# Summary of minimum direct gap and ionisation energy for films that contain phosphorus

The table below lists the minimum direct gap and ionisation energy of 17 films that contain phosphorus, as calculated with PBE+D3(BJ) in CP2K 2026.2. The crystal structures used here had previously been relaxed with PBE.

| crystal | crystal structure | film | minimum direct gap (eV) | ionisation energy (eV) |
|---|---|---|---|---|
| Li5Zn7In2P7(110) | – | 14 Å, In at the surface | 0.962 | 3.9 |
| Li5Zn7Ag2P7(110) | – | 14 Å, Ag at the surface | 0.585 | 4.6 |
| Li5Zn7Cu2P7(110) | – | 14 Å, Cu at the surface | 0.558 | 4.8 |
| Tl2AsP(110) | – | 9 Å, P at the surface | 0.352 | 4.9 |
| GaIn2AsP2(010) | Imm2 | 4.2 Å | 1.174 | 5.1 |
| AlInAsP(11-20) | R3m | 12.4 Å | 1.199 | 5.1 |
| Al2Ga3As3P2(11-20) | R3m | 8.0 Å | 1.545 | 5.2 |
| InP(110) | zinc blende | 6.3 Å | 1.137 | 5.2 |
| Al3B3PN5(11-20) | – | 9 Å, P at the surface | 1.903 | 5.3 |
| Al3In2As3P2(11-20) | R3m | 8.2 Å | 1.515 | 5.4 |
| Al3As2P(11-20) | P3m1 | 10.0 Å | 1.079 | 5.5 |
| Al2AsP(11-20) | R3m | 9.9 Å | 1.284 | 5.6 |
| Al4GaP5(11-20) | R3m | 5.8 Å | 0.510 | 5.6 |
| Al5P4N(100) | Imm2 | 7.5 Å | 1.592 | 5.7 |
| Al2InAs2P(100) | Imm2 | 4.1 Å | 2.006 | 5.7 |
| Al3PN2(110) | Cmc2_1 | 10.1 Å | 2.481 | 5.8 |
| AlGaPN(11-20) | R3m | 3.5 Å | 2.663 | 5.9 |

At 2.663 eV, the minimum direct gap of AlGaPN(11-20) is the largest in this set. That of Tl2AsP(110), at 0.352 eV, is the smallest. In general, crystals with a larger minimum direct gap also have a higher ionisation energy, although the relation is not strict. The tendency is not followed by AlInAsP(11-20) and Al4GaP5(11-20). Here AlInAsP(11-20) has the larger minimum direct gap, 1.199 eV compared with 0.510 eV, while its ionisation energy of 5.1 eV is lower than the value of 5.6 eV for Al4GaP5(11-20).